For 10 crystals of space group P3m1 that contain sulfur I have put together the minimum direct gap and lattice parameter a below. None of these numbers are measured. They come from vdW-DF-C09 calculations run in SIESTA.

```json
[
  {"crystal": "CaZnCdS3", "minimum direct gap (eV)": 1.6, "a (Å)": 4.0959},
  {"crystal": "W2Se3S", "minimum direct gap (eV)": 1.4, "a (Å)": 3.2627},
  {"crystal": "ZrSeS", "minimum direct gap (eV)": 1.2, "a (Å)": 3.6904},
  {"crystal": "Hf3PtSe5S3", "minimum direct gap (eV)": 1.1, "a (Å)": 3.6803},
  {"crystal": "Zr2SeS3", "minimum direct gap (eV)": 1.0, "a (Å)": 3.6630},
  {"crystal": "MoSeS", "minimum direct gap (eV)": 1.0, "a (Å)": 3.2239},
  {"crystal": "ScGe2SbS5", "minimum direct gap (eV)": 0.8, "a (Å)": 3.8025},
  {"crystal": "Pt2SeS3", "minimum direct gap (eV)": 0.7, "a (Å)": 3.5864},
  {"crystal": "ZnHgSeS", "minimum direct gap (eV)": 0.5, "a (Å)": 4.0326},
  {"crystal": "In4Se3S", "minimum direct gap (eV)": 0.3, "a (Å)": 4.0046}
]
```

The lattice parameter a ranges from 3.2239 Å for MoSeS up to 4.0959 Å for CaZnCdS3. If you sort the crystals by minimum direct gap, the lattice parameter a jumps around without any clear trend.